Values of density of states near the Fermi level and volume per atom in crystals of three elements

The table covers 16 crystals of three elements. Their density of states near the Fermi level and volume per atom were obtained from calculations with optB88-vdW in CP2K 2026.2.

```json
[
  {"crystal": "TiMoN (I4_1md)", "DOS within 0.2 eV of the Fermi level (states/eV per atom)": 0.766, "volume per atom (Å³)": 12.2},
  {"crystal": "Zn2Ga2C3 (R3m)", "DOS within 0.2 eV of the Fermi level (states/eV per atom)": 0.501, "volume per atom (Å³)": 12.8},
  {"crystal": "Li2CuP (P6_3/mmc)", "DOS within 0.2 eV of the Fermi level (states/eV per atom)": 0.082, "volume per atom (Å³)": 13.7},
  {"crystal": "HfTiN (Cmmm)", "DOS within 0.2 eV of the Fermi level (states/eV per atom)": 0.456, "volume per atom (Å³)": 13.8},
  {"crystal": "MoSO (P4/nmm)", "DOS within 0.2 eV of the Fermi level (states/eV per atom)": 0.616, "volume per atom (Å³)": 14.2},
  {"crystal": "TiMoSi2 (Pmc2_1)", "DOS within 0.2 eV of the Fermi level (states/eV per atom)": 0.804, "volume per atom (Å³)": 14.6},
  {"crystal": "GePb4C5 (R3m)", "DOS within 0.2 eV of the Fermi level (states/eV per atom)": 0.420, "volume per atom (Å³)": 17.6},
  {"crystal": "Sc2AlP3 (P-6m2)", "DOS within 0.2 eV of the Fermi level (states/eV per atom)": 0.177, "volume per atom (Å³)": 18.4},
  {"crystal": "ReSnS4 (P-6m2)", "DOS within 0.2 eV of the Fermi level (states/eV per atom)": 0.383, "volume per atom (Å³)": 20.8},
  {"crystal": "WSnS4 (P3m1)", "DOS within 0.2 eV of the Fermi level (states/eV per atom)": 0.258, "volume per atom (Å³)": 21.1},
  {"crystal": "TaSeS (P-6m2)", "DOS within 0.2 eV of the Fermi level (states/eV per atom)": 0.805, "volume per atom (Å³)": 21.3},
  {"crystal": "TaReSe4 (P-6m2)", "DOS within 0.2 eV of the Fermi level (states/eV per atom)": 0.764, "volume per atom (Å³)": 22.0},
  {"crystal": "Re2Te3S (P3m1)", "DOS within 0.2 eV of the Fermi level (states/eV per atom)": 1.092, "volume per atom (Å³)": 24.5},
  {"crystal": "AlAuTe2 (P-3m1)", "DOS within 0.2 eV of the Fermi level (states/eV per atom)": 0.394, "volume per atom (Å³)": 25.7},
  {"crystal": "Hf3Te5Se (R3)", "DOS within 0.2 eV of the Fermi level (states/eV per atom)": 0.158, "volume per atom (Å³)": 30.9},
  {"crystal": "WSnTe4 (P3m1)", "DOS within 0.2 eV of the Fermi level (states/eV per atom)": 0.651, "volume per atom (Å³)": 31.2}
]
```

There is no clear relation between volume per atom and density of states near the Fermi level in this table. The 3 crystals that contain rhenium have a mean density of states near the Fermi level of 0.746 states/eV per atom. For the others, the mean is 0.468 states/eV per atom. Re2Te3S has the highest density of states near the Fermi level in the table (1.092 states/eV per atom), and Li2CuP has the lowest density of states near the Fermi level (0.082 states/eV per atom).